This table lists the maximum atomic spin moment and gap between filled and empty levels of 8 point defects in crystals that contain silicon. All values were calculated with PBE+D3(BJ) in VASP. The atomic positions and cell shapes were taken from a prior relaxation with PBEsol.

| crystal | crystal structure | defect | max. spin moment of an atom (μB) | gap between filled and empty levels (eV) |
|---|---|---|---|---|
| Si3N4 | P6_3/m | N vacancy (site 1 of 2), cell of 27 atoms | 0.10 | 0.000 |
| Si3Ge3N8 | C2 | Ge vacancy (site 1 of 2), cell of 27 atoms | 0.47 | 0.000 |
| SiGeN2O | Cm | 16.7% Al | 0.16 | 0.000 |
| Si2GeN4 | P2_1/m | Si vacancy (site 2 of 2), cell of 41 atoms | 0.72 | 0.000 |
| Si2GeSn3N8 | Pm | 6.25% C | 0.37 | 0.413 |
| SiO2 | P3_221 | 16.7% N | 0.55 | 0.673 |
| SiGe5N8 | I-4 | C-doped, cell of 28 atoms | 0.37 | 0.912 |
| Si3CO8 | C2 | H interstitial, cell of 25 atoms | 0.40 | 1.736 |

We see no clear connection between the gap between filled and empty levels and the maximum atomic spin moment of these crystals. If you separate the 5 crystals that contain germanium from the others, their mean gap between filled and empty levels is 0.265 eV, against 0.803 eV for the remainder.